Listed here are 12 crystals of space group P-43m and their maximum zone-centre phonon frequency without LO shift, elastic constant C12 and mean nearest-neighbour distance, each value calculated by UPET with PET-OMat-S.

```
crystal    max. phonon at Γ, no LO shift (cm⁻¹)  C12 (GPa)  mean nearest-neighbour distance (Å)
GaIn3P4                                   316.2         48                                 2.48
Mg3Cu3As4                                 270.0         53                                 2.52
B3AsN4                                    804.7        156                                 1.69
InB3N4                                    951.6        176                                 1.72
Cd4TeSe3                                  162.7         35                                 2.72
Si3P4                                     500.3         46                                 2.29
Na3SrYSe4                                 226.9         24                                 2.85
Fe4P                                      416.6        131                                 2.11
Mg4VN4                                    590.9         70                                 2.06
W3SiC4                                    725.9        211                                 1.94
Si5Sn3                                    410.6         42                                 2.49
Mg4MoN4                                   582.9         72                                 2.10
```

Of all entries, InB3N4 has the highest maximum zone-centre phonon frequency without LO shift, 951.6 cm⁻¹, and Cd4TeSe3 the lowest maximum zone-centre phonon frequency without LO shift, 162.7 cm⁻¹. A larger mean nearest-neighbour distance generally goes with a lower maximum zone-centre phonon frequency without LO shift here, though not in every case. One exception: the mean nearest-neighbour distance of InB3N4 is larger than that of B3AsN4, 1.72 Å against 1.69 Å, yet its maximum zone-centre phonon frequency without LO shift, 951.6 cm⁻¹, is higher than 804.7 cm⁻¹. Crystals that contain nitrogen (4 of them) average 732.5 cm⁻¹ in maximum zone-centre phonon frequency without LO shift. The others average 378.6 cm⁻¹.